# Defect formation energy and maximum shift of a host atom calculated for point defects in crystals that contain hydrogen

The table below lists the defect formation energy and maximum shift of a host atom of 7 point defects in crystals that contain hydrogen, all calculated with PBEsol in VASP.

| crystal | crystal structure | defect | defect formation energy (eV) | max. shift of a host atom (Å) |
|---|---|---|---|---|
| La2H5 | I4_1/amd | H vacancy (12-fold site), cell of 27 atoms | −0.3 | 2.32 |
| K2PdH4 | I4/mmm | Pd vacancy, cell of 34 atoms | 1.3 | 1.61 |
| Ca2AsH | P4/mmm | As interstitial, cell of 33 atoms | 1.4 | 0.81 |
| Cu4HN | P-42m | Li interstitial, +1.2% biaxial strain in the (001) plane, cell of 25 atoms | −0.6 | 0.61 |
| CuH | wurtzite | H interstitial, cell of 49 atoms | 1.2 | 0.38 |
| LiH2BrO | Cmcm | Li vacancy (2-fold site), cell of 39 atoms | 4.7 | 0.23 |
| CsKH2F4 | I422 | Cs-on-K antisite, +1.6% biaxial strain in the (001) plane, cell of 32 atoms | −0.2 | 0.20 |

The defect formation energy spans a range from −0.6 eV for the Li interstitial in Cu4HN up to 4.7 eV for the Li vacancy in LiH2BrO. Between the maximum shift of a host atom and the defect formation energy no clear relation can be seen in this table.

The defects are neutral, and their energies are for atoms exchanged with the pure elements.